Calculated effective electron mass and effective hole mass of crystals that contain sulfur

We consider 8 crystals that contain sulfur. For each of them, effective electron mass and effective hole mass were calculated with mBJ, using VASP. Before these calculations, all structures had been relaxed with PBEsol.

\begin{tabular}{lrr}
\hline
crystal & electron mass (mₑ) & hole mass (mₑ) \\
\hline
TeSO6 (R-3) & 0.74 & 3.228 \\
MgZnS2 (P3m1) & 0.30 & 0.700 \\
Zn3CdS4 (P3m1) & 0.32 & 0.855 \\
Zn4CdS5 (I-4m2) & 0.28 & 0.566 \\
MgZn4SeS4 (R3m) & 0.27 & 0.583 \\
In2Cu2SeS3 (C2) & 0.14 & 0.473 \\
Mg2ZnCdS4 (P4mm) & 0.38 & 0.539 \\
Li2S (Pnma) & 0.90 & 0.869 \\
\hline
\end{tabular}

- There is a general trend between the effective electron mass and the effective hole mass. It is not strict, but a larger effective electron mass mostly means a larger effective hole mass.
- An example against the trend is Mg2ZnCdS4 compared with MgZnS2. With 0.38 mₑ against 0.30 mₑ, Mg2ZnCdS4 has the larger effective electron mass. Its effective hole mass, however, is smaller: 0.539 mₑ against 0.700 mₑ.
- Of all the crystals, Li2S has the largest effective electron mass, with 0.90 mₑ. At the other end stands In2Cu2SeS3, with 0.14 mₑ.
- The mean effective electron mass depends on the group. It is 0.31 mₑ for the 5 crystals that contain zinc. It is 0.59 mₑ for those that do not.